## Results for films with (10-11) faces: surface energy and mean nearest-neighbour distance

This table contains calculated values of surface energy and mean nearest-neighbour distance for 7 films with (10-11) faces. The calculations used CHGNet 0.3.0 and were carried out in the chgnet package.

```
crystal       crystal structure   film  surface energy (J/m²)  mean nearest-neighbour distance (Å)
Ag(10-11)              P6_3/mmc  6.6 Å                  0.546                                 2.88
AlCo(10-11)                R-3m  7.0 Å                  1.054                                 2.43
Ni(10-11)                   hcp  3.7 Å                  2.003                                 2.41
TiO2(10-11)              P6_222  3.9 Å                  0.580                                 1.88
Mg3Cd(10-11)           P6_3/mmc  7.4 Å                  0.368                                 3.05
B(10-11)                   R-3m  8.0 Å                  1.101                                 1.70
Zn(10-11)                   hcp  8.3 Å                  0.363                                 2.66
```

In general, where the mean nearest-neighbour distance is larger, the surface energy is lower. The tendency does not hold for Ag(10-11) compared with Zn(10-11). Although the mean nearest-neighbour distance of Ag(10-11) is larger (2.88 Å against 2.66 Å), its surface energy, 0.546 J/m², is higher than the 0.363 J/m² of Zn(10-11).